For 10 crystals that contain boron, the table gives the band gaps as calculated with mTASK in VASP. Before these calculations, the structures had been relaxed with another method, r2SCAN. One column is not a calculated result: the mean atomic mass, which is fixed by the formula.

```
crystal,structure,mean atomic mass (u),band gap (eV)
CuBC4N4,P-43m,18,3.8
AlAg2BS4,I-4,48,3.6
Al2BAsP2,I-4m2,34,1.7
Al3B2As2P3,R3m,35,1.4
B3SbAsP,P3m1,43,0.8
NbB2,P6/mmm,38,0.0
Al3B2Sb3As2,R3m,62,0.0
NbMoB4,P6/mmm,39,0.0
Mg2B3,C2/m,16,0.0
MoB2,P6/mmm,39,0.0
```

Comparing the mean atomic mass with the band gap does not reveal any clear pattern here.